Table of interlayer binding energy, layer spacing and mean nearest-neighbour distance for sheets that contain selenium

The interlayer binding energy, layer spacing and mean nearest-neighbour distance in this table rest on calculations with SevenNet-l3i5+D3(BJ) in SevenNet and cover 12 sheets that contain selenium.

| crystal | form | binding energy of the two layers (J/m²) | layer spacing (Å) | mean nearest-neighbour distance (Å) |
|---|---|---|---|---|
| Ga2SeS | parallel, Se over Ga | 0.2963 | 7.85 | 2.4127 |
| MoSeS | parallel, S over Mo | 0.5116 | 6.10 | 2.4501 |
| GeSeS | parallel, Se over Se | 0.3466 | 5.68 | 2.4762 |
| MoSe2 | turned 180°, Se over Mo | 0.5231 | 6.44 | 2.5323 |
| HfSe2 | turned 180°, Se over a deeper Se | 0.3840 | 6.22 | 2.6708 |
| In2TeSe | turned 180°, Se over In | 0.2483 | 8.74 | 2.7613 |
| BiSbSe3 | turned 180°, Se over Se | 0.2014 | 10.62 | 2.8599 |
| Bi2Se3 | turned 180°, Se over Se | 0.2030 | 10.67 | 2.9009 |
| Sb2TeSe2 | turned 180°, Se over Sb | 0.4036 | 9.73 | 2.9052 |
| Bi2TeSe2 | parallel, Se over Se | 0.2162 | 10.97 | 2.9444 |
| Sb2Te2Se | parallel, Te over Sb | 0.3346 | 10.28 | 2.9446 |
| BiSbTe2Se | turned 180°, Te over Sb | 0.3784 | 10.15 | 3.0105 |

- The table places Bi2TeSe2 at the top in layer spacing with 10.97 Å and GeSeS at the bottom with 5.68 Å.
- In most pairs of crystals, the one with the larger mean nearest-neighbour distance also has the larger layer spacing.
- Compared with Bi2Se3, BiSbTe2Se has a larger mean nearest-neighbour distance (3.0105 Å against 2.9009 Å) and still a layer spacing that is smaller (10.15 Å against 10.67 Å).
- Among the crystals that contain bismuth, 4 in number, the layer spacing averages 10.60 Å. Among the rest it averages 7.63 Å.